# Electron affinity and ionisation energy of sheets that contain tellurium

For 13 sheets that contain tellurium, the electron affinity and ionisation energy were computed at the PBEsol level in VASP and are listed here.

| crystal | electron affinity (eV) | ionisation energy (eV) |
|---|---|---|
| Ga2TeSe | 3.93 | 5.534 |
| Mo2TeSe2S | 3.74 | 5.225 |
| InSiTeS2 | 4.28 | 5.798 |
| WTeS | 3.48 | 4.850 |
| Bi3SbTeSe5 | 5.01 | 5.700 |
| W3Te2Se4 | 3.49 | 4.922 |
| GeSb2Te4 | 4.17 | 4.881 |
| GaIn5Te6 | 3.92 | 5.417 |
| In2TeS | 3.66 | 5.265 |
| Zr3TeS5 | 5.18 | 5.822 |
| Sc2TeSe2 | 4.68 | 5.611 |
| BiAsTeSe2 | 4.89 | 5.544 |
| ScSbTe2S | 4.80 | 5.014 |

Crystals with a higher ionisation energy mostly had a larger electron affinity as well, though not in every case. The trend did not hold for Ga2TeSe and ScSbTe2S: Ga2TeSe had the higher ionisation energy (5.534 eV, against 5.014 eV for ScSbTe2S), but its electron affinity, 3.93 eV, was smaller than that of ScSbTe2S, 4.80 eV. The trend also failed for In2TeS and GeSb2Te4. Although In2TeS had a higher ionisation energy than GeSb2Te4 (5.265 eV vs. 4.881 eV), the electron affinity of In2TeS (3.66 eV) was smaller than that of GeSb2Te4 (4.17 eV). We split the table into the 3 crystals that contain antimony and the rest. Their mean electron affinities were 4.66 eV and 4.12 eV.